For 9 crystals that contain hydrogen, the mean nearest-neighbour distance and effective hole mass were calculated with PBEsol in Quantum ESPRESSO and are given below.

| crystal | mean nearest-neighbour distance (Å) | hole mass (mₑ) |
|---|---|---|
| Sr5As3H (P6_3/mcm) | 2.99 | 0.206 |
| CsRb3H4 (Pm-3m) | 3.01 | 0.722 |
| LaYH6O6 (P-6) | 1.20 | 0.991 |
| BaSrHN (Cm) | 2.61 | 1.520 |
| Ca3PH3 (Pm-3m) | 2.68 | 1.716 |
| NaP2HO6 (R32) | 1.72 | 2.243 |
| Rb4HCl3 (I4/mmm) | 3.17 | 2.379 |
| Rb4HCl3 (Imma) | 3.13 | 2.485 |
| CsHF2 (I4/mcm) | 1.63 | 2.564 |

CsHF2 has the largest effective hole mass in the table (2.564 mₑ), and Sr5As3H has the smallest effective hole mass (0.206 mₑ). Effective hole mass and mean nearest-neighbour distance show no consistent trend with respect to each other here.